Using the unnamed code with r2SCAN, I obtained the outward shift of the neighbours and gap between filled and empty levels of 12 point defects in crystals that contain germanium, listed in the table below.

```
crystal     crystal structure                                             defect  mean outward shift of neighbours (Å)  gap between filled and empty levels (eV)
SiGe9                     R3m         Ge vacancy (site 6 of 9), cell of 29 atoms                                -0.286                                       0.0
TlGeI3                   Cmcm   Ge-on-I antisite (site 2 of 2), cell of 30 atoms                                -0.195                                       0.5
SiGe                     P2_1         Si vacancy (site 1 of 8), cell of 31 atoms                                -0.130                                       0.0
Si3Ge3N8                   Cc  Si-on-Ge antisite (site 2 of 3), cell of 28 atoms                                -0.080                                       4.0
Si2Ge3SnN8                 Pm          N vacancy (site 8 of 8), cell of 27 atoms                                -0.074                                       0.0
Mg2GeSnO6                  R3          O vacancy (site 2 of 2), cell of 39 atoms                                 0.023                                       2.7
BaLi2GeS4               I-42m                        S vacancy, cell of 31 atoms                                 0.047                                       2.0
MgZnGe4O10               Amm2          O vacancy (site 6 of 6), cell of 47 atoms                                 0.064                                       2.3
SiGeO4                   Cmmm                Ge-on-Si antisite, cell of 48 atoms                                 0.071                                       4.0
SiGe2SnO8                C2/m                Sn-on-Ge antisite, cell of 36 atoms                                 0.115                                       2.9
Zr3GeO8                 I-42m         Zr vacancy (8-fold site), cell of 47 atoms                                 0.146                                       0.3
Mg2HfGeO6                  R3                       Ge vacancy, cell of 39 atoms                                 0.268                                       0.0
```

In this table I see no clear relation between the outward shift of the neighbours and the gap between filled and empty levels.